**Computed ionisation energy and electron affinity for a set of films that contain oxygen**

The following table reports calculated ionisation energy and electron affinity for 10 films that contain oxygen, obtained with revPBE+D3(BJ) in CP2K 2026.2. Structural relaxation had been carried out separately with PBEsol before the properties were computed.

| crystal | crystal structure | film | ionisation energy (eV) | electron affinity (eV) |
|---|---|---|---|---|
| LaLuCO(11-20) | R3m | 3.6 Å | 2.1 | 1.7 |
| K2HgO2(100) | I4/mmm | 7.8 Å | 2.6 | 1.4 |
| MgZnO2(010) | Pmc2_1 | 11.2 Å | 5.0 | 3.2 |
| MgO(11-20) | wurtzite | 9.9 Å | 5.4 | 2.2 |
| AlIn2Cu3O6(100) | C2/m | 7.0 Å | 5.4 | 5.3 |
| MgSnO3(0001) | R-3 | 14.1 Å | 6.3 | 3.3 |
| GeTe2O6(010) | P2_1/c | 13.8 Å | 6.6 | 4.1 |
| In2O3(0001) | R-3c | 7.3 Å | 6.6 | 4.9 |
| Ga2O3(100) | C2/m | 11.9 Å | 7.0 | 4.7 |
| SiGeO4(100) | Pmn2_1 | 5.6 Å | 8.1 | 5.2 |

Of all entries, the electron affinity is largest for AlIn2Cu3O6(100), at 5.3 eV, and smallest for K2HgO2(100), at 1.4 eV. For the majority of entries, a crystal whose electron affinity is larger than that of another also has a higher ionisation energy. This trend is not without exceptions. AlIn2Cu3O6(100) has a larger electron affinity than GeTe2O6(010) (5.3 eV against 4.1 eV), yet its ionisation energy is lower (5.4 eV against 6.6 eV). A comparison of AlIn2Cu3O6(100) and SiGeO4(100) reveals a clear difference in ionisation energy (5.4 eV and 8.1 eV) despite nearly equal values of the electron affinity (5.3 eV and 5.2 eV).